**Minimum direct gap and lattice parameter a of crystals of space group P-43m that contain germanium**

This table contains 6 crystals of space group P-43m that contain germanium with their minimum direct gap and lattice parameter a, calculated with GFN1-xTB in tblite.

| crystal | minimum direct gap (eV) | a (Å) |
|---|---|---|
| GeC7 | 4.478 | 3.850 |
| SiGe3C4 | 2.994 | 4.587 |
| Ge3C5 | 2.457 | 4.359 |
| Si3Ge5 | 0.333 | 5.722 |
| Si5Ge3 | 0.245 | 5.674 |
| SiGe7 | 0.194 | 5.771 |

A larger minimum direct gap mostly goes with a smaller lattice parameter a. SiGe3C4 departs from the tendency relative to Ge3C5: minimum direct gap 2.994 eV against 2.457 eV, lattice parameter a 4.587 Å against 4.359 Å. Its lattice parameter a is thus larger although its minimum direct gap is larger. Of all entries, GeC7 has the largest minimum direct gap, at 4.478 eV, and SiGe7 the smallest, at 0.194 eV.